The numbers below are calculated, not measured: density of states near the Fermi level, mean nearest-neighbour distance and formation energy for 13 crystals that contain germanium, obtained with LDA in VASP 6.6.1. Keep in mind that the mean atomic mass comes from the formula, not from the calculations.

| crystal | DOS within 0.2 eV of the Fermi level (states/eV per atom) | mean atomic mass (u) | mean nearest-neighbour distance (Å) | formation energy (eV/atom) |
|---|---|---|---|---|
| CoWGe (P3_112) | 0.82 | 105.13 | 2.499 | 0.0602 |
| LaGe2 (P6/mmm) | 0.71 | 94.72 | 2.764 | -0.7009 |
| CoRuSiGe (Pmn2_1) | 0.62 | 65.18 | 2.341 | -0.4326 |
| GeC (rock salt) | 0.41 | 42.32 | 2.158 | 1.1836 |
| GeSn5C4 (R3m) | 0.35 | 71.42 | 2.227 | 0.7921 |
| Ni4Si3Ge (R3) | 0.32 | 48.96 | 2.345 | -0.4232 |
| Hf2Si3Ge (C2) | 0.30 | 85.64 | 2.627 | -0.5843 |
| PtGe (Pnma) | 0.24 | 133.86 | 2.479 | -0.5113 |
| Si3Ge3C2 (P3m1) | 0.22 | 40.77 | 2.125 | 0.9954 |
| Pt3GeS4 (Pmmm) | 0.20 | 98.26 | 2.311 | -0.3677 |
| CaBe2Ge2 (P4/nmm) | 0.16 | 40.67 | 2.439 | -0.3454 |
| Ge9Pb (R3m) | 0.09 | 86.09 | 2.462 | 0.0918 |
| Si4GeC (Imm2) | 0.05 | 32.83 | 2.166 | 0.3003 |

The largest mean nearest-neighbour distance in the table belongs to LaGe2 (2.764 Å). The smallest belongs to Si3Ge3C2 (2.125 Å). There is a general tendency for the mean nearest-neighbour distance to be smaller when the formation energy is higher, but it is a tendency, not a strict rule.

For CoWGe and CoRuSiGe, the formation energy is 0.0602 eV/atom and -0.4326 eV/atom, and the mean nearest-neighbour distance is 2.499 Å and 2.341 Å. Here the crystal with the higher formation energy has the larger mean nearest-neighbour distance, against the tendency. Another exception: Ge9Pb has a higher formation energy than Pt3GeS4 (0.0918 eV/atom against -0.3677 eV/atom), but its mean nearest-neighbour distance is larger, 2.462 Å compared with 2.311 Å.